**Calculated defect formation energy and gap between filled and empty levels of oxygen vacancies**

The table holds defect formation energy and gap between filled and empty levels for 19 oxygen vacancies. The values come from PBE calculations run in the unnamed code.

| crystal | crystal structure | defect | defect formation energy (eV) | gap between filled and empty levels (eV) |
|---|---|---|---|---|
| Si2GeO6 | C2 | O vacancy (site 3 of 3), cell of 53 atoms | 5.1 | 4.213 |
| Be2Al3GaO8 | Pm | O vacancy (site 6 of 8), cell of 41 atoms | 6.6 | 3.322 |
| Li4SiO4 | P-1 | O vacancy (site 2 of 4), cell of 53 atoms | 6.0 | 3.197 |
| Mg2SiO4 | spinel | O vacancy, cell of 55 atoms | 6.2 | 3.016 |
| Sc3GaO6 | R-3 | O vacancy, cell of 39 atoms | 5.3 | 2.718 |
| Ba2ZrSnO6 | Fm-3m | O vacancy, cell of 39 atoms | 4.4 | 2.391 |
| Mg3ZnO4 | Cmmm | O vacancy (next to 4 Mg and 2 Zn), cell of 31 atoms | 5.3 | 2.269 |
| La4Ti5Te3O24 | P1 | O vacancy (site 22 of 24), cell of 35 atoms | 2.0 | 2.220 |
| SnSiO4 | P-42_1m | O vacancy (next to 2 Si and 1 Sn), cell of 23 atoms | 3.8 | 1.704 |
| In4AsPO10 | P1 | O vacancy (site 6 of 10), cell of 31 atoms | 4.1 | 1.618 |
| GaInO3 | C2/m | O vacancy (site 1 of 3), cell of 29 atoms | 3.8 | 1.538 |
| MgZn3Cd2O6 | Cm | O vacancy (site 1 of 6), cell of 35 atoms | 2.3 | 1.454 |
| HfO2 | Pca2_1 | O vacancy (4-fold site), cell of 23 atoms | 6.0 | 1.382 |
| Ba2AlSbO6 | P4/mmm | O vacancy (next to 1 Al and 1 Sb), cell of 29 atoms | 2.5 | 1.253 |
| La2Lu2Y2O9 | P3m1 | O vacancy (next to 1 Lu and 3 Y), cell of 44 atoms | 6.4 | 1.163 |
| Zr3Hf3N4O6 | Cm | O vacancy (site 2 of 6), cell of 31 atoms | 6.4 | 0.824 |
| HfTiO4 | C2/m | O vacancy (site 1 of 4), cell of 35 atoms | 6.1 | 0.606 |
| KBa4Sb3O | I4/mcm | O vacancy, cell of 35 atoms | 5.3 | 0.000 |
| FeAgC2O6 | R-3 | O vacancy, cell of 29 atoms | 3.3 | 0.000 |

Knowing the defect formation energy of a crystal in this table says little about its gap between filled and empty levels. Compare the O vacancy in Li4SiO4 and the O vacancy in HfTiO4: defect formation energy 6.0 eV and 6.1 eV, gap between filled and empty levels 3.197 eV and 0.606 eV. Similar in one, clearly apart in the other.